Computed values of gap between filled and empty levels, maximum shift of a host atom and defect formation energy, oxygen vacancies in crystals that contain oxygen

We ran PBEsol calculations in VASP 6.6.1 for 15 oxygen vacancies in crystals that contain oxygen. The table gives the resulting gap between filled and empty levels, maximum shift of a host atom and defect formation energy for each of them.

| crystal | crystal structure | defect | gap between filled and empty levels (eV) | max. shift of a host atom (Å) | defect formation energy (eV) |
|---|---|---|---|---|---|
| SrTiO3 | cubic perovskite | O vacancy, cell of 39 atoms | 0.0 | 0.1 | 5.4 |
| BaTiO3 | cubic perovskite | O vacancy, cell of 34 atoms | 0.0 | 0.2 | 5.0 |
| SiPbO3 | cubic perovskite | O vacancy, cell of 39 atoms | 0.8 | 0.1 | 5.1 |
| HfSn3O8 | Pmmm | O vacancy (site 1 of 4), cell of 23 atoms | 0.8 | 0.2 | 4.2 |
| HfO2 | I4_1/amd | O vacancy, cell of 29 atoms | 1.3 | 0.0 | 1.4 |
| Li2O | R-3m | O vacancy, +1.6% biaxial strain in the (111) plane, cell of 23 atoms | 1.8 | 0.1 | 6.7 |
| ZnO | zinc blende | O vacancy, cell of 31 atoms | 1.8 | 0.2 | 3.8 |
| MgZn2O3 | I-4m2 | O vacancy (next to 2 Mg and 2 Zn), cell of 29 atoms | 1.9 | 0.3 | 4.8 |
| HfSnO4 | Cmmm | O vacancy (next to 2 Hf and 1 Sn), +3% biaxial strain in the (001) plane, cell of 23 atoms | 1.9 | 0.7 | 4.9 |
| Mg2ZnO3 | P-3m1 | O vacancy (next to 3 Mg and 3 Zn), cell of 23 atoms | 1.9 | 0.1 | 5.3 |
| Ti4PbP6O24 | R-3 | O vacancy (site 2 of 4), cell of 34 atoms | 2.0 | 0.3 | 4.4 |
| Mg6ZnCdO8 | P4/mmm | O vacancy (next to 2 Cd and 4 Mg), cell of 31 atoms | 2.1 | 0.6 | 3.9 |
| MgZnO2 | R-3m | O vacancy, cell of 27 atoms | 2.5 | 0.2 | 5.2 |
| Si3SnO8 | C2 | O vacancy (site 3 of 4), cell of 23 atoms | 3.8 | 0.5 | 3.6 |
| Si2GeO6 | C2 | O vacancy (site 2 of 3), cell of 35 atoms | 4.3 | 0.6 | 5.4 |

Looking at the defect formation energy column, the values range from 1.4 eV for the O vacancy in HfO2 up to 6.7 eV for the O vacancy in Li2O. For these crystals, the maximum shift of a host atom and the defect formation energy appear to be unrelated. The defects are neutral, and their energies are given for atoms exchanged with the pure elements.